### Effective hole mass and minimum optical phonon frequency of crystals of three elements

We calculated the effective hole mass and minimum optical phonon frequency of 12 crystals of three elements with LDA, running the calculations in Quantum ESPRESSO. The table gathers the results.

| crystal | hole mass (mₑ) | min. optical phonon at Γ (cm⁻¹) |
|---|---|---|
| ScAlO3 (R3c) | 1.077 | 245 |
| NbCoSi (half-Heusler) | 0.523 | 298 |
| YAgSe2 (P3m1) | 0.362 | 68 |
| MoTeSe (P-6m2) | 0.733 | 29 |
| KHF2 (I4/mcm) | 4.488 | 103 |
| Ca4P2O (I4/mmm) | 0.513 | 107 |
| Sc3Ga2N5 (C2/m) | 0.477 | 90 |
| Li5Br2Cl3 (R-3m) | 0.817 | 52 |
| MgZnSe2 (R3m) | 0.290 | 50 |
| BaHI (P4/nmm) | 0.651 | 65 |
| Ga2CdTe4 (I-4) | 0.182 | 51 |
| SiCO4 (Cmmm) | 1.450 | -633 |

If you look for a link between effective hole mass and minimum optical phonon frequency here, you will not find a clear one. Start by finding the ends of the range. NbCoSi has the highest minimum optical phonon frequency in the table, 298 cm⁻¹, and SiCO4 has the lowest minimum optical phonon frequency, -633 cm⁻¹. Newcomers are often puzzled by negative phonon frequencies in tables like this one. By convention, a negative entry marks an imaginary frequency, and an imaginary frequency tells us the structure cannot be stable in this form.